We calculate the degree of spin polarisation near the Fermi level, density of states near the Fermi level and maximum atomic spin moment of 8 crystals that contain ruthenium with WC, running SIESTA, and collect the results in this table. The crystal structures come from an earlier relaxation with PBE. The mean atomic mass does not come from the calculations. It follows directly from the formula.

```
crystal            degree of spin polarisation (%)  mean atomic mass (u)  DOS within 0.2 eV of the Fermi level (states/eV per atom)  max. spin moment of an atom (μB)
MnRu3 (Pmmm)                                   5.5                 89.54                                                       1.11                               2.1
AlInCo4Ru2 (R-3m)                             26.4                 72.46                                                       0.71                               1.5
CoRuSiGe (Pm)                                 23.3                 65.18                                                       0.61                               0.6
SrRu2PbO6 (I-42m)                             29.4                 59.30                                                       0.53                               1.1
NaRu2BiO6 (R3)                                28.2                 53.01                                                       0.53                               1.3
Ca2ZrRuO6 (C2/m)                              99.5                 36.84                                                       0.30                               1.4
ZrRuPb2O6 (C2/m)                              93.3                 70.27                                                       0.30                               1.3
Ba2ZrRuO6 (Fm-3m)                             94.9                 56.29                                                       0.27                               1.3
```

MnRu3 shows the lowest degree of spin polarisation near the Fermi level (5.5 %), while Ca2ZrRuO6 shows the highest (99.5 %). As a rule, though not without exceptions, the degree of spin polarisation near the Fermi level is lower where the density of states near the Fermi level is higher. The tendency does not hold for AlInCo4Ru2 and CoRuSiGe. Although AlInCo4Ru2 has a higher density of states near the Fermi level (0.71 states/eV per atom, against 0.61 states/eV per atom for CoRuSiGe), its degree of spin polarisation near the Fermi level of 26.4 % is higher than the 23.3 % of CoRuSiGe. The mean degree of spin polarisation near the Fermi level is 95.9 % among the 3 crystals that contain zirconium and 22.6 % among the others.